**Computed values of volume per atom and density for crystals that contain thallium**

The following table contains calculated volume per atom and density for 9 crystals that contain thallium. The calculations used PBE as implemented in VASP. The mean atomic mass is determined by the formula and requires no calculation.

| crystal | volume per atom (Å³) | density (g/cm³) | mean atomic mass (u) |
|---|---|---|---|
| AlGaInTlP4 (P1) | 23.9 | 4.7 | 67.5 |
| LaTlCl4 (R-3m) | 31.8 | 4.2 | 80.8 |
| Ti2Tl (R-3m) | 20.0 | 8.3 | 100.0 |
| Tl3BiO4 (P1) | 19.1 | 9.6 | 110.8 |
| Sr2Tl (I4_1/amd) | 47.0 | 4.5 | 126.5 |
| TlGe (P4/nmm) | 28.3 | 8.1 | 138.5 |
| RbTl (CsCl type) | 45.3 | 5.3 | 144.9 |
| TiTl2 (I4/mmm) | 23.7 | 10.7 | 152.2 |
| TaTl (rock salt) | 23.0 | 13.9 | 192.7 |

TaTl has the highest density in the table, 13.9 g/cm³. The lowest value, 4.2 g/cm³, belongs to LaTlCl4. The volume per atom tends to fall as the density rises across the table.

TiTl2 departs from this tendency: its density is higher than that of Ti2Tl (10.7 g/cm³ against 8.3 g/cm³), yet its volume per atom is larger (23.7 Å³ against 20.0 Å³). Although TiTl2 has the larger volume per atom, it is the denser of the two because its atoms are heavier on average, with a mean atomic mass of 152.2 u against 100.0 u for Ti2Tl.